For 6 crystals of space group F-43m that contain indium, the lattice parameter a and density of states near the Fermi level were calculated with LDA, using VASP, and are collected in the table below. Note on the mass column: these values follow from the formulas and are not calculated results.

| crystal | a (Å) | mean atomic mass (u) | DOS within 0.2 eV of the Fermi level (states/eV per atom) |
|---|---|---|---|
| InCu2Ag | 6.166 | 87 | 0.26 |
| LiGaInPt | 6.272 | 97 | 0.23 |
| InCu4Pd | 6.767 | 79 | 0.32 |
| LiInAuSn | 6.773 | 109 | 0.44 |
| InCu4Ag | 6.851 | 79 | 0.37 |
| YMg4In | 8.235 | 50 | 0.64 |

Of the crystals in the table, YMg4In has the largest lattice parameter a (8.235 Å) and InCu2Ag has the smallest lattice parameter a (6.166 Å). The density of states near the Fermi level mostly follows the lattice parameter a: crystals with a larger lattice parameter a generally show a higher density of states near the Fermi level. The trend does not hold for LiGaInPt and InCu2Ag. Although LiGaInPt has the larger lattice parameter a, 6.272 Å compared with 6.166 Å, its density of states near the Fermi level of 0.23 states/eV per atom is lower than that of InCu2Ag, 0.26 states/eV per atom.